Calculated minimum direct gap and formation energy for crystals that contain boron

VASP calculations with PBEsol gave the minimum direct gap and formation energy of the 13 crystals that contain boron set out in the table. The mean atomic mass is not a calculated result. It follows directly from the formula.

```
crystal     structure  mean atomic mass (u)  minimum direct gap (eV)  formation energy (eV/atom)
Sc2PbB2O7         R32                 35.89                    4.282                     -2.6547
AlGaBN3          P3m1                 24.92                    3.304                     -0.8469
Mg2VBO6            R3                 20.64                    3.030                     -2.5737
Ba3B2N4    P2_12_12_1                 54.40                    2.632                     -1.0724
B3AsP2           P3m1                 28.22                    2.581                     -0.2809
Sc5B2N7           R3m                 24.60                    1.983                     -1.0953
GaCu2BS4          I-4                 41.98                    1.827                     -0.5114
B4PN3           P-43m                 14.53                    1.516                     -0.6646
YAlB2N4          P3m1                 24.19                    1.377                     -0.7291
B4Sb3P          P-43m                 54.94                    0.833                      0.2555
GaB2P3           Imm2                 30.71                    0.643                     -0.2852
YIn2BN4        I4/mmm                 48.17                    0.610                     -0.0962
ScAl2B5P8          Cm                 25.05                    0.309                     -0.1970
```

For minimum direct gap, the extremes are Sc2PbB2O7 at 4.282 eV and ScAl2B5P8 at 0.309 eV, the former being the largest and the latter the smallest in the set. On the whole, crystals with a larger minimum direct gap have a lower formation energy. The tendency is not without exceptions. It does not hold for B3AsP2 against YAlB2N4: minimum direct gap 2.581 eV against 1.377 eV, but formation energy -0.2809 eV/atom against -0.7291 eV/atom, so the formation energy of B3AsP2 is higher. Of the crystals listed, 5 contain phosphorus. Their mean minimum direct gap is 1.176 eV, whilst the others come to 2.381 eV.